The band gap and electron affinity below are computed values. We got them with PBEsol in SIESTA 5.4.2, for 7 films with (10-10) faces.

```
crystal           crystal structure                     film  band gap (eV)  electron affinity (eV)
GaAs(10-10)                wurtzite                   10.3 Å           1.06                     3.8
Cs3BrCl2(10-10)               P-3m1                    8.6 Å           3.84                     1.0
CdTe(10-10)                wurtzite                   15.9 Å           1.27                     4.0
ZnO(10-10)                 wurtzite                   11.2 Å           1.11                     4.6
Sr2MgH5Cl(10-10)                  –   9 Å, Cl at the surface           2.05                     1.8
InAs(10-10)                wurtzite                   18.7 Å           0.41                     4.4
InN(10-10)                        –  12 Å, In at the surface           0.31                     4.8
```

The band gap runs from 0.31 eV for InN(10-10) up to 3.84 eV for Cs3BrCl2(10-10). Now compare the band gap with the electron affinity. A larger band gap mostly comes with a smaller electron affinity. But look at CdTe(10-10) and GaAs(10-10). CdTe(10-10) has the larger band gap, 1.27 eV against 1.06 eV. Yet its electron affinity is larger: 4.0 eV against 3.8 eV.